## Calculated maximum shift of a host atom, outward shift of the neighbours and defect formation energy of carbon vacancies

The table below lists the maximum shift of a host atom, outward shift of the neighbours and defect formation energy of 13 carbon vacancies, as calculated with PET-OMat-S in UPET 0.3.1.

\begin{tabular}{lrrrrr}
\hline
crystal & crystal structure & defect & max. shift of a host atom (Å) & mean outward shift of neighbours (Å) & defect formation energy (eV) \\
\hline
Zr4WC5 & R-3m & C vacancy (site 2 of 3), cell of 29 atoms & 0.098 & 0.10 & 1.12 \\
Hf2Ti4C3N3 & Cm & C vacancy (site 3 of 3), cell of 23 atoms & 0.107 & 0.10 & 1.25 \\
ZrHf4C5 & C2/m & C vacancy (next to 6 Hf), cell of 29 atoms & 0.110 & 0.10 & 1.15 \\
Ti2Ta2NbVC6 & Amm2 & C vacancy (site 2 of 6), cell of 23 atoms & 0.139 & 0.09 & 0.01 \\
Hf2Ti2CN3 & R3m & C vacancy, cell of 31 atoms & 0.112 & 0.08 & 1.51 \\
Ti2Ta2C3 & R3m & C vacancy (site 2 of 3), cell of 27 atoms & 0.075 & 0.06 & 1.72 \\
TaNbC & P2/m & C vacancy (next to 3 Nb and 3 Ta), cell of 23 atoms & 0.100 & 0.04 & 2.70 \\
Hf2InC & P6\_3/mmc & C vacancy, cell of 31 atoms & 0.043 & 0.04 & 3.37 \\
TaNbC2 & P-6m2 & C vacancy (next to 2 Nb and 3 Ta), cell of 31 atoms & 0.082 & 0.04 & 1.59 \\
Si5C3 & P-43m & C vacancy, cell of 31 atoms & 0.408 & 0.04 & -0.20 \\
Ti3WC2 & Ima2 & C vacancy (next to 4 Ti and 2 W), cell of 23 atoms & 0.058 & 0.00 & 2.49 \\
TaSi3C4 & P3m1 & C vacancy (site 1 of 4), cell of 31 atoms & 0.147 & -0.12 & 0.67 \\
Si4Ge3C & Pm & C vacancy (site 1 of 2), cell of 31 atoms & 1.812 & -0.27 & 0.23 \\
\hline
\end{tabular}

At 1.812 Å, the maximum shift of a host atom of the C vacancy in Si4Ge3C is the largest in this set. That of the C vacancy in Hf2InC, at 0.043 Å, is the smallest. In general, crystals with a higher defect formation energy have a smaller maximum shift of a host atom, although the relation is not strict. One exception is the C vacancy in Hf2Ti2CN3, compared with the C vacancy in Zr4WC5. Although the defect formation energy of the C vacancy in Hf2Ti2CN3 is higher (1.51 eV against 1.12 eV), its maximum shift of a host atom (0.112 Å) is larger than that of the C vacancy in Zr4WC5 (0.098 Å). Separating the 3 crystals that contain silicon from the rest gives mean maximum shifts of a host atom of 0.789 Å and 0.092 Å, respectively. All defects considered are neutral. Their energies are given for atoms exchanged with the pure elements.